The table below lists the surface energy, band gap, ionisation energy and mean nearest-neighbour distance of 7 films with (100) faces, all calculated with PBEsol in GPAW 26.7.0.

\begin{tabular}{lrrrrrr}
\hline
crystal & crystal structure & film & surface energy (J/m²) & band gap (eV) & ionisation energy (eV) & mean nearest-neighbour distance (Å) \\
\hline
HfGeO4(100) & Cmmm & 13.0 Å & 1.011 & 1.12 & 7.936 & 1.91 \\
In2Te5(100) & I4/m & 8.0 Å & 0.239 & 1.22 & 5.369 & 2.76 \\
AlGa4As5(100) & Imm2 & 4.0 Å & 0.592 & 1.62 & 5.335 & 2.41 \\
AlGa2As3(100) & Imm2 & 4.0 Å & 0.603 & 1.64 & 5.392 & 2.41 \\
GeO2(100) & Pbcn & 6.5 Å & 1.630 & 1.96 & 8.437 & 1.84 \\
KLaTiO4(100) & P4/nmm & 5.7 Å & 0.951 & 2.36 & 4.305 & 2.09 \\
Cd2PbS3(100) & Imm2 & 4.2 Å & 0.273 & 2.45 & 5.602 & 2.48 \\
\hline
\end{tabular}

We looked for a link between the ionisation energy and the band gap in this table and found none that is clear. The band gap is largest for Cd2PbS3(100), at 2.45 eV, and smallest for HfGeO4(100), at 1.12 eV.